## A table of lattice parameter a and elastic constant C12 for crystals of space group R3

Each row of the table is one of 6 crystals of space group R3, and the columns give the lattice parameter a and elastic constant C12. These numbers were not measured but calculated, with PBE+D3(BJ) in Quantum ESPRESSO.

<table>
<tr><th>crystal</th><th>a (Å)</th><th>C12 (GPa)</th></tr>
<tr><td>Sn3Se4S2</td><td>6.56</td><td>30.15</td></tr>
<tr><td>CdGeBr6</td><td>6.68</td><td>15.25</td></tr>
<tr><td>CdSnBr6</td><td>6.79</td><td>13.06</td></tr>
<tr><td>SnPbCl6</td><td>6.93</td><td>13.96</td></tr>
<tr><td>SnPbBr6</td><td>7.21</td><td>11.30</td></tr>
<tr><td>SnPbI6</td><td>7.56</td><td>7.75</td></tr>
</table>

In this table, a larger lattice parameter a mostly comes with a lower elastic constant C12. We should read this as a tendency, since not every pair of crystals follows it. One exception is given by SnPbCl6 and CdSnBr6, with values of lattice parameter a of 6.93 Å and 6.79 Å and values of elastic constant C12 of 13.96 GPa and 13.06 GPa. Here the crystal with the larger lattice parameter a, SnPbCl6, has the higher elastic constant C12.